The following table gathers the band gap and surface energy of 7 films with (11-20) faces that contain arsenic. All values come from calculations with PBE, carried out in Quantum ESPRESSO.

| crystal | crystal structure | film | band gap (eV) | surface energy (J/m²) |
|---|---|---|---|---|
| Al2Ga3As5(11-20) | R3m | 6.1 Å | 0.33 | 0.66 |
| SrPtAs(11-20) | P6_3/mmc | 6.4 Å | 0.00 | 0.92 |
| ZnSiAsP(11-20) | R3m | 7.8 Å | 0.15 | 0.44 |
| AlGaAsN(11-20) | P3m1 | 3.6 Å | 2.17 | 0.08 |
| TaNbAsP(11-20) | P3m1 | 5.1 Å | 0.00 | 1.94 |
| Ga2In3As4P(11-20) | R3m | 4.2 Å | 1.57 | 0.38 |
| Ga4CdAs4Se(11-20) | R3m | 6.2 Å | 0.61 | 0.51 |

In most cases, a crystal with a larger band gap has a lower surface energy, though this should be read as a tendency rather than a strict rule. Looking closely, Al2Ga3As5(11-20) and ZnSiAsP(11-20) do not fit the pattern. The band gap is 0.33 eV for Al2Ga3As5(11-20) and 0.15 eV for ZnSiAsP(11-20), while the surface energy is 0.66 J/m² for Al2Ga3As5(11-20) and 0.44 J/m² for ZnSiAsP(11-20), so the surface energy of Al2Ga3As5(11-20) is higher.